The maximum atomic spin moment and substitution energy given below for 14 manganese-doped crystals were obtained from HSE06 calculations performed with the unnamed plane-wave code.

| crystal | crystal structure | defect | max. spin moment of an atom (μB) | substitution energy (eV) |
|---|---|---|---|---|
| CaF2 | fluorite | Mn-doped, cell of 24 atoms | 4.62 | 3.79 |
| Au5Sn | R32 | Mn-doped, cell of 24 atoms | 4.61 | −0.76 |
| Mg2Pt | I4/mcm | Mn-doped, cell of 24 atoms | 4.52 | 0.39 |
| ZnS | zinc blende | Mn-doped, cell of 32 atoms | 4.45 | −0.37 |
| CdSiP2 | I-42d | Mn-doped, cell of 40 atoms | 4.43 | −0.49 |
| Cu2ZnSnS4 | I-4 | Mn-doped, cell of 32 atoms | 4.43 | −0.41 |
| ZnO | zinc blende | Mn-doped, cell of 54 atoms | 4.24 | −0.62 |
| MgSiN2 | Pna2_1 | Mn-doped, cell of 32 atoms | 4.22 | 1.13 |
| TiPt3 | Cu3Au type | Mn-doped, cell of 32 atoms | 4.19 | 0.63 |
| CuRh2Si | Heusler | Mn-doped, cell of 32 atoms | 4.18 | −0.88 |
| Ti2Rh | I4/mmm | Mn-doped, cell of 27 atoms | 4.14 | 0.90 |
| WSi2 | I4/mmm | Mn-doped, cell of 27 atoms | 4.06 | 1.71 |
| NiSi2 | fluorite | Mn-doped, cell of 24 atoms | 4.06 | −0.45 |
| ZrO2 | P2_1/c | Mn-doped, cell of 24 atoms | 2.78 | 6.98 |

Within this set, the substitution energy shows no systematic dependence on the maximum atomic spin moment. With a maximum atomic spin moment of 4.62 μB for Mn-doped CaF2 and 4.61 μB for Mn-doped Au5Sn, the two crystals are almost equal in this respect, but the substitution energy is 3.79 eV for Mn-doped CaF2 and −0.76 eV for Mn-doped Au5Sn.

In all cases the defects carry no charge, and the energies assume that atoms are exchanged with the pure elements.